Calculated volume per atom and effective electron mass for crystals that contain selenium

Below are 15 crystals that contain selenium with their volume per atom and effective electron mass, all computed at the PBEsol level using Quantum ESPRESSO.

```
crystal,volume per atom (Å³),electron mass (mₑ)
Zn4TeSeS2 (Pmm2),21.98,0.119
AlInCdSe4 (I-4),26.37,0.138
Na4TeSeO6 (P3),14.78,1.158
ScZn2Se3F (P-6m2),17.07,0.404
Sr4Se3S (Pm-3m),28.96,0.377
Mg3Se2S (Cmc2_1),24.88,0.208
ZnPb3Se4 (P3m1),32.36,0.436
Tl3BiSe3 (R3m),29.43,0.410
Zn3HgSeS3 (P3m1),21.41,0.102
ZnSe (zinc blende),22.28,0.092
LiGaSe2 (I-42d),23.01,0.232
Mg6TeSe2S3 (Cm),25.28,0.220
La4Cu2AgAuSe8 (P2),23.36,0.384
CdPbTeSe (P3m1),36.67,0.155
Rb5NaSe3 (P-62m),39.81,0.252
```

In this set, the effective electron mass is largest for Na4TeSeO6 (1.158 mₑ) and smallest for ZnSe (0.092 mₑ). Within this set, effective electron mass and volume per atom appear unrelated. ScZn2Se3F and Tl3BiSe3 have nearly the same effective electron mass (0.404 mₑ and 0.410 mₑ) but clearly different volumes per atom (17.07 Å³ and 29.43 Å³).